## Calculated change in volume per atom and maximum gap near the Fermi level of point defects in crystals that contain tellurium

We calculated the change in volume per atom and maximum gap near the Fermi level of 18 point defects in crystals that contain tellurium with rVV10, using the unnamed code, and collected the results in the table below.

| crystal | crystal structure | defect | change in volume (%) | max. gap near the Fermi level (eV) |
|---|---|---|---|---|
| Ge4TeSeS2 | Pm | 12.5% N | −2.302 | 0.656 |
| Bi2Te3 | R-3m | S-doped, cell of 35 atoms | −1.102 | 0.299 |
| ScInTe3 | Cmc2_1 | Y-doped, cell of 30 atoms | 1.431 | 0.317 |
| W2Mo2TeS7 | Cm | P-doped, cell of 24 atoms | −0.196 | 0.572 |
| ScGe2SbTe5 | P3m1 | 12.5% Li | −0.448 | 0.566 |
| W4Te3Se5 | Cm | Ta-doped, cell of 24 atoms | 0.586 | 0.697 |
| W2Mo2Te5Se2S | Cm | As-doped, cell of 24 atoms | −1.178 | 0.447 |
| WMo3Te8 | Pmm2 | I-doped, cell of 24 atoms | 0.132 | 0.530 |
| MoTe2 | P6_3/mmc | 2.78% Se | −0.513 | 0.683 |
| YGe2SbTe5 | P3m1 | 14.3% Pb | 0.685 | 0.599 |
| Ge2As2Te5 | P-3m1 | Sn-doped, cell of 36 atoms | 1.270 | 0.292 |
| WMoTe4 | P-3m1 | Sb-doped, cell of 36 atoms | −0.606 | 0.450 |
| GeBi2Te4 | R3m | 6.25% As | −2.111 | 0.319 |
| WMoTe2S2 | Cm | Al-doped, cell of 36 atoms | 0.544 | 0.326 |
| WMo2Te4Se2 | P3m1 | S-doped, cell of 63 atoms | −0.608 | 0.608 |
| Sb2TeSe2 | R3m | P-doped, cell of 35 atoms | −1.123 | 0.248 |
| GeSb2Te4 | R3m | 14.3% Mg | 0.306 | 0.309 |
| BiSbTeSe2 | R3m | P-doped, cell of 35 atoms | −1.185 | 0.334 |

In this set, the change in volume per atom and the maximum gap near the Fermi level seem to vary independently of each other. The mean maximum gap near the Fermi level is 0.317 eV among the 3 crystals that contain bismuth and 0.487 eV among the others. The largest maximum gap near the Fermi level belongs to Ta-doped W4Te3Se5 (0.697 eV), the smallest maximum gap near the Fermi level to P-doped Sb2TeSe2 (0.248 eV).